Calculations with WC in Quantum ESPRESSO have now been completed for 11 crystals of four elements, and the table presents the resulting net spin moments per atom. All calculations start from structures that had previously been relaxed with r2SCAN. The mean atomic mass listed in the table is not a result of the calculations but follows directly from the chemical formula.

| crystal | structure | mean atomic mass (u) | net moment per atom (μB) |
|---|---|---|---|
| CaFeSi2O6 | C2/c | 24.81 | 0.40 |
| MgV2ZnF10 | C2 | 27.25 | 0.29 |
| MgZnFe2F10 | C2 | 27.95 | 0.71 |
| Ti2VWO8 | Cmm2 | 38.21 | 0.21 |
| TiV2WO8 | P2 | 38.47 | 0.33 |
| RbV2SbO6 | I-42m | 40.51 | 0.19 |
| SrCaRu2O6 | I-42m | 42.58 | 0.36 |
| RbV2BiO6 | I-42m | 49.23 | 0.07 |
| FeRuSb2O6 | R3 | 49.64 | 0.37 |
| CaRu2PbO6 | I-42m | 54.54 | 0.33 |
| MnSbS2Br | C2/m | 64.14 | 1.00 |

The data do not show any evident connection between the mean atomic mass and the net spin moment per atom. The largest net spin moment per atom in the table belongs to MnSbS2Br (1.00 μB), the smallest to RbV2BiO6 (0.07 μB). The 8 crystals that contain oxygen have a mean net spin moment per atom of 0.28 μB, compared with 0.67 μB for the others.